# Crystals of space group R3m that contain selenium and their volume per atom and minimum direct gap

The volume per atom and minimum direct gap shown here for 7 crystals of space group R3m that contain selenium were obtained by calculation, with WC as the method and SIESTA 5.4.2 as the program.

\begin{tabular}{lrr}
\hline
crystal & volume per atom (Å³) & minimum direct gap (eV) \\
\hline
GeSnTeSe & 27.261 & 0.32 \\
ZnCdTeSe & 28.504 & 0.72 \\
Zn3Cd2SeS4 & 21.855 & 1.37 \\
NaSbSeO & 19.521 & 1.78 \\
Mg2Zn3Se2S3 & 22.379 & 1.91 \\
LiSbSeO & 17.383 & 1.95 \\
Zn3Be2Se2S3 & 18.653 & 2.16 \\
\hline
\end{tabular}

Of all the crystals listed, ZnCdTeSe has the largest volume per atom (28.504 Å³) and LiSbSeO the smallest (17.383 Å³). If we compare the minimum direct gap with the volume per atom, the one generally rises as the other falls, though not in every case. One exception is ZnCdTeSe compared with GeSnTeSe. Although the minimum direct gap of ZnCdTeSe is larger, at 0.72 eV against 0.32 eV, its volume per atom of 28.504 Å³ is larger than the 27.261 Å³ of GeSnTeSe.